We calculated c-axis product of resistivity and mean free path and c-axis Drude plasma energy for 11 crystals of space group I4/mmm with PBEsol in the unnamed code, and the results are collected in the table below.

| crystal | c-axis product of resistivity and mean free path (×10⁻¹⁶ Ω m²) | c-axis Drude plasma energy (eV) |
|---|---|---|
| Cu3Au | 7.39 | 8.5 |
| Na2PdH2 | 563.25 | 0.8 |
| RbO2 | 7.42 | 2.9 |
| Cu2Ag | 8.00 | 8.5 |
| Li2YB2C | 33.40 | 2.7 |
| Al3Mo2 | 13.95 | 4.0 |
| BaMg4 | 15.29 | 4.6 |
| CsN2 | 11.91 | 4.3 |
| TiPd2 | 22.52 | 3.2 |
| LaAu2B2 | 12.71 | 5.0 |
| LiTi2 | 13.99 | 3.7 |

In most cases a higher c-axis Drude plasma energy goes along with a smaller c-axis product of resistivity and mean free path. The trend breaks for BaMg4 and RbO2. With 4.6 eV against 2.9 eV, the c-axis Drude plasma energy of BaMg4 is higher, while its c-axis product of resistivity and mean free path of 15.29 ×10⁻¹⁶ Ω m² is larger than the 7.42 ×10⁻¹⁶ Ω m² of RbO2.